## Films with (0001) faces: work function, surface energy and mean nearest-neighbour distance

The following values of work function, surface energy and mean nearest-neighbour distance were obtained by calculation for 16 films with (0001) faces. All calculations used r2SCAN as implemented in the unnamed code.

```
crystal       crystal structure    film  work function (eV)  surface energy (J/m²)  mean nearest-neighbour distance (Å)
InAuSn(0001)               R-3m   7.6 Å               4.424                  0.433                                 2.84
Te(0001)                 P3_221  13.9 Å               4.634                  0.496                                 2.74
Mg3Sn(0001)            P6_3/mmc   7.7 Å               3.646                  0.534                                 3.13
Pt2Sn3(0001)           P6_3/mmc   6.5 Å               3.941                  0.830                                 2.71
LiAg3(0001)            P6_3/mmc  11.7 Å               4.021                  0.852                                 2.82
Ag(0001)               P6_3/mmc  16.5 Å               4.365                  0.895                                 2.89
Ga3Pt2(0001)              P-3m1  10.5 Å               4.407                  1.196                                 2.56
Pt2Si3(0001)           P6_3/mmc  18.2 Å               4.308                  1.267                                 2.44
MoSiSn(0001)             P3_212  11.7 Å               4.218                  1.270                                 2.59
WSiGe(0001)              P3_212   6.7 Å               4.362                  1.728                                 2.52
Ti2O3(0001)                R-3c   9.3 Å               3.398                  1.843                                 1.94
Ti4Al3(0001)             P6_3/m   9.0 Å               4.358                  1.883                                 2.72
Ni(0001)                   R-3m  12.0 Å               4.872                  2.008                                 2.45
Ti(0001)                    hcp   9.2 Å               4.565                  2.188                                 2.73
Co(0001)                    hcp   9.9 Å               4.986                  2.277                                 2.42
Zr3C2(0001)                R-3c   5.4 Å               4.212                  2.512                                 2.03
```

As a tendency, the crystals whose mean nearest-neighbour distance is larger show a lower surface energy. An exception is found in Ti(0001) and Pt2Si3(0001): the mean nearest-neighbour distance of Ti(0001) is larger (2.73 Å against 2.44 Å), but its surface energy of 2.188 J/m² is higher than the 1.267 J/m² of Pt2Si3(0001). Although Pt2Sn3(0001) and Ti(0001) are close in mean nearest-neighbour distance, at 2.71 Å and 2.73 Å, their surface energy is 0.830 J/m² and 2.188 J/m² respectively.